The table lists layer spacing and mean nearest-neighbour distance for 11 sheets that contain gallium. All values were obtained from PET-MAD-S 1.6+D3(BJ) calculations in UPET.

| crystal | form | layer spacing (Å) | mean nearest-neighbour distance (Å) |
|---|---|---|---|
| GaTeCl | 3 layers | 7.24 | 2.3279 |
| GaS | turned 180°, S over Ga | 7.75 | 2.3284 |
| GaTlS2 | 2 layers | 7.90 | 2.4723 |
| GaInS2 | 4 layers | 7.92 | 2.4317 |
| Ga6TeSe3S2 | 3 layers | 8.02 | 2.4278 |
| GaInSeS | 3 layers | 8.07 | 2.4985 |
| Ga3InSe4 | 2 layers | 8.10 | 2.4779 |
| Ga2TeSe | 3 layers | 8.19 | 2.4990 |
| GaInSe2 | 4 layers | 8.20 | 2.5574 |
| GaInTeSe | 3 layers | 8.42 | 2.6326 |
| GaInTe2 | turned 180°, Te over Ga | 8.70 | 2.6846 |

Crystals with a larger layer spacing tend to have a larger mean nearest-neighbour distance as well. An exception is Ga6TeSe3S2, whose layer spacing of 8.02 Å exceeds that of GaTlS2 (7.90 Å), yet whose mean nearest-neighbour distance (2.4278 Å) is smaller than that of GaTlS2 (2.4723 Å). We find the smallest layer spacing for GaTeCl, 7.24 Å, and the largest for GaInTe2, 8.70 Å.